## Computed defect formation energy and outward shift of the neighbours, oxygen vacancies

The table lists the defect formation energy and outward shift of the neighbours of 16 oxygen vacancies, calculated with SevenNet-l3i5 in SevenNet 0.13.0.

```
crystal     crystal structure                                                                                        defect  defect formation energy (eV)  mean outward shift of neighbours (Å)
Ru4Pb4O13               F-43m                                                     O vacancy (site 1 of 3), cell of 41 atoms                           3.0                                  0.10
InGaZnO4                  R3m                                           O vacancy (next to 1 Ga and 3 In), cell of 27 atoms                           4.5                                  0.07
ZrSn3O8                  Immm                                                     O vacancy (site 3 of 3), cell of 23 atoms                           4.3                                  0.02
Ta2O5                    Pbam                                                     O vacancy (site 1 of 3), cell of 27 atoms                           6.0                                 −0.02
YAlO3                     R32                                            O vacancy (next to 2 Al and 2 Y), cell of 39 atoms                           6.7                                 −0.02
IrRuO4                   Cmmm  O vacancy (next to 2 Ir and 1 Ru), −1.5% biaxial strain in the (100) plane, cell of 23 atoms                           3.1                                 −0.03
Al3GaO6                    R3                                                     O vacancy (site 1 of 2), cell of 39 atoms                           5.8                                 −0.06
ScAlGa6O12                 P1                                                    O vacancy (site 3 of 12), cell of 39 atoms                           4.1                                 −0.07
Ga4GeO8                  C2/m                                           O vacancy (next to 1 Ga and 2 Ge), cell of 25 atoms                           4.2                                 −0.10
AlGaIn2O6               P-6m2                                                    O vacancy (next to 3 Ga), cell of 29 atoms                           4.5                                 −0.12
Hf3SnO8                  Immm                                                     O vacancy (site 3 of 3), cell of 23 atoms                           5.0                                 −0.13
SiO2                       C2                                                     O vacancy (site 8 of 8), cell of 23 atoms                           5.7                                 −0.15
AlGa2InO6                  Cm                                           O vacancy (next to 1 Ga and 2 In), cell of 29 atoms                           1.8                                 −0.20
MgZnO2                   P3m1                                                    O vacancy (next to 4 Zn), cell of 31 atoms                           4.2                                 −0.20
Si2SnO6                    C2                                                     O vacancy (site 2 of 3), cell of 35 atoms                           5.3                                 −0.29
CaSO4                   F-43m                                                                   O vacancy, cell of 23 atoms                           3.0                                 −0.36
```

The defect formation energy ranges from 1.8 eV for the O vacancy in AlGa2InO6 to 6.7 eV for the O vacancy in YAlO3. Defect formation energy and outward shift of the neighbours do not appear to be linked in any clear way here. The energies refer to neutral defects and to atoms taken from or returned to the pure elements.